This table contains 12 bromine-doped crystals. Their distance to the site's neighbours, change in volume per atom and substitution energy were computed in MACE with MACE-MPA-0.

| crystal | crystal structure | defect | mean distance to neighbours (Å) | change in volume (%) | substitution energy (eV) |
|---|---|---|---|---|---|
| GeSnTeSe | R3m | Br-doped, cell of 28 atoms | 3.024 | -0.82 | -0.38 |
| Ga2S3 | Cc | Br-doped, cell of 30 atoms | 2.496 | 0.68 | -0.31 |
| MgHgSe2 | P6_3mc | Br-doped, cell of 32 atoms | 2.965 | 1.42 | -0.29 |
| Cd3TeSeS | P3m1 | Br-doped, cell of 36 atoms | 3.024 | 2.02 | -0.02 |
| Sn2SbCl | R-3m | Br-doped, cell of 28 atoms | 3.245 | 1.17 | 0.18 |
| Zn6SeS5 | P3m1 | Br-doped, cell of 48 atoms | 2.658 | 0.73 | 0.35 |
| ZnS | zinc blende | Br-doped, cell of 32 atoms | 2.656 | 1.04 | 0.36 |
| OsSe2 | Pa-3 | Br-doped, cell of 24 atoms | 2.597 | 0.76 | 0.95 |
| Ba4Zr3O10 | I4/mmm | Br-doped, cell of 34 atoms | 2.938 | 4.72 | 3.01 |
| GeO2 | P3_121 | Br-doped, cell of 27 atoms | 2.366 | 4.97 | 3.05 |
| Li3PO4 | Pmn2_1 | Br-doped, cell of 32 atoms | 2.231 | 5.24 | 4.35 |
| LaAlO3 | R-3c | Br-doped, cell of 40 atoms | 2.270 | 3.99 | 6.74 |

The change in volume per atom ranges from -0.82 % for Br-doped GeSnTeSe to 5.24 % for Br-doped Li3PO4. Where the change in volume per atom is larger, the substitution energy is mostly higher too.

Against the trend, a larger change in volume per atom is found for Br-doped Cd3TeSeS than for Br-doped OsSe2 (2.02 % and 0.76 %), whereas the substitution energy of Br-doped Cd3TeSeS is lower: -0.02 eV, compared with 0.95 eV. The 4 crystals that contain oxygen have a mean change in volume per atom of 4.73 %. For the others, the mean is 0.88 %.

The defect energies are calculated for neutral defects, with atoms exchanged with the pure elements.